# Elastic constant C11, shear modulus and minimum optical phonon frequency of crystals that contain carbon

For 20 crystals that contain carbon, the elastic constant C11, shear modulus and minimum optical phonon frequency given here were computed at the MACE-MPA-0 level using MACE 0.3.16. Of the quantities listed, the mean atomic mass is the one determined by the formula and not by the calculations.

| crystal | structure | C11 (GPa) | shear modulus (GPa) | mean atomic mass (u) | min. optical phonon at Γ (cm⁻¹) |
|---|---|---|---|---|---|
| Hf3NbC4 | Pm-3m | 603.17 | 204 | 84.55 | 146.2 |
| Zr2HfCN2 | P3m1 | 472.48 | 162 | 66.83 | 106.5 |
| In2CN | R-3m | 172.60 | 48 | 63.91 | 45.5 |
| Hf2Ti2C3N | R-3m | 514.24 | 184 | 62.84 | 111.1 |
| HfTiC2 | P4/nmm | 496.45 | 190 | 62.59 | 125.8 |
| V2WC3 | I4/mmm | 546.61 | 152 | 53.63 | 106.1 |
| Nb5CN4 | P-6m2 | 579.60 | 140 | 53.26 | 80.0 |
| Ti2Mo2CN | I-4m2 | 417.91 | 84 | 52.28 | 100.3 |
| Zr2CN | P4/mmm | 496.28 | 180 | 52.12 | 176.2 |
| YNbC2 | R-3m | 371.69 | 121 | 51.46 | 131.4 |
| Ni8CN | Fm-3m | 361.43 | 82 | 49.56 | 54.4 |
| ZnAlNi6C2 | P4/mmm | 329.76 | 67 | 46.85 | 59.9 |
| CrAlMoC | P6_3mc | 295.54 | 98 | 46.73 | 75.4 |
| Cr2Fe2C | P4/mmm | 358.02 | 107 | 45.54 | −26.1 |
| GeSnC3 | R3m | 215.25 | 52 | 45.47 | 58.3 |
| Si5SnPbC5 | P3m1 | 257.78 | 38 | 43.87 | 23.4 |
| TiNbC2 | P-3m1 | 401.61 | 116 | 41.20 | 84.6 |
| VCrCN | P4/mmm | 479.45 | 143 | 32.24 | 89.8 |
| ScInC3N6 | R3c | 78.18 | 28 | 25.44 | 70.7 |
| CaZrB4C4 | P4/m | 557.16 | 105 | 22.26 | 127.2 |

Taken as a whole, the entries with a higher minimum optical phonon frequency also show a higher shear modulus in most cases. ScInC3N6 and Cr2Fe2C run counter to this tendency. ScInC3N6 has the higher minimum optical phonon frequency of the two, 70.7 cm⁻¹ against −26.1 cm⁻¹, but a lower shear modulus, 28 GPa against 107 GPa. For HfTiC2 the minimum optical phonon frequency is 125.8 cm⁻¹ and the shear modulus 190 GPa. For CaZrB4C4 the values are 127.2 cm⁻¹ and 105 GPa, so only the shear modulus differs appreciably.

Negative entries in the phonon frequency table should be read as imaginary frequencies, and they indicate that the structure is not stable in this form.